Density and band gap in crystals that contain cadmium from calculations

This table lists the density and band gap of 13 crystals that contain cadmium. The values were calculated with PW91 in SIESTA 5.4.2.

<table>
<tr><th>crystal</th><th>structure</th><th>density (g/cm³)</th><th>band gap (eV)</th></tr>
<tr><td>Zn2Cd3Hg2Te7</td><td>R3m</td><td>6.210</td><td>0.3</td></tr>
<tr><td>CdO</td><td>wurtzite</td><td>6.288</td><td>0.0</td></tr>
<tr><td>CdZnS2</td><td>P3m1</td><td>4.314</td><td>1.4</td></tr>
<tr><td>CdHg3Te3Se</td><td>P4/mmm</td><td>8.841</td><td>0.0</td></tr>
<tr><td>HgCdTe2</td><td>P4/mmm</td><td>8.194</td><td>0.0</td></tr>
<tr><td>MgCd3Se2S2</td><td>Cm</td><td>4.448</td><td>1.1</td></tr>
<tr><td>ZnCdTe2</td><td>R3m</td><td>5.371</td><td>0.6</td></tr>
<tr><td>MgCd2Se3</td><td>P3m1</td><td>4.727</td><td>1.1</td></tr>
<tr><td>CdS</td><td>P6_3mc</td><td>4.558</td><td>1.2</td></tr>
<tr><td>Mg3CdO4</td><td>P3m1</td><td>3.831</td><td>1.2</td></tr>
<tr><td>Cd4HgTe5</td><td>R3m</td><td>5.883</td><td>0.3</td></tr>
<tr><td>Sr2Cd5Pt5</td><td>P-6m2</td><td>11.062</td><td>0.0</td></tr>
<tr><td>ZnCdPt2</td><td>P4/mmm</td><td>14.675</td><td>0.0</td></tr>
</table>

The table spans values of the density from 3.831 g/cm³ to 14.675 g/cm³. The top value is found for ZnCdPt2. The bottom value is found for Mg3CdO4. In most cases, a higher density goes with a smaller band gap. One exception can be seen when CdZnS2 is compared with Mg3CdO4. CdZnS2 has the higher density, 4.314 g/cm³ against 3.831 g/cm³. But its band gap is larger, 1.4 eV against 1.2 eV.